### Calculated basal-plane Drude plasma energy, basal-plane product of resistivity and mean free path and mean nearest-neighbour distance of elemental crystals

Calculations with PBEsol in GPAW gave the basal-plane Drude plasma energy, basal-plane product of resistivity and mean free path and mean nearest-neighbour distance of 10 elemental crystals. The table below shows the results.

| crystal | basal-plane Drude plasma energy (eV) | basal-plane product of resistivity and mean free path (×10⁻¹⁶ Ω m²) | mean nearest-neighbour distance (Å) |
|---|---|---|---|
| Ba (hcp) | 2.569 | 25.78 | 4.348 |
| Ba (I4/mmm) | 3.003 | 23.25 | 4.237 |
| Pb (hcp) | 8.760 | 8.80 | 3.435 |
| Sn (I4_1/amd) | 9.438 | 7.79 | 3.011 |
| Cd (P6_3/mmc) | 8.013 | 10.34 | 2.982 |
| Ag (P6_3/mmc) | 8.913 | 8.43 | 2.863 |
| Pt (hcp) | 8.253 | 3.81 | 2.729 |
| Al (I4/mmm) | 12.332 | 5.14 | 2.663 |
| Ir (P4_2/mnm) | 5.915 | 6.36 | 2.644 |
| Si (I4_1/amd) | 10.622 | 6.10 | 2.483 |

Most crystals with a larger mean nearest-neighbour distance also show a larger basal-plane product of resistivity and mean free path. Pt and Ir are an exception. Pt has the larger mean nearest-neighbour distance (2.729 Å against 2.644 Å). Yet its basal-plane product of resistivity and mean free path is smaller, at 3.81 ×10⁻¹⁶ Ω m² against 6.36 ×10⁻¹⁶ Ω m². Among these crystals, the mean nearest-neighbour distance is largest for Ba (hcp) and smallest for Si. The values are 4.348 Å and 2.483 Å.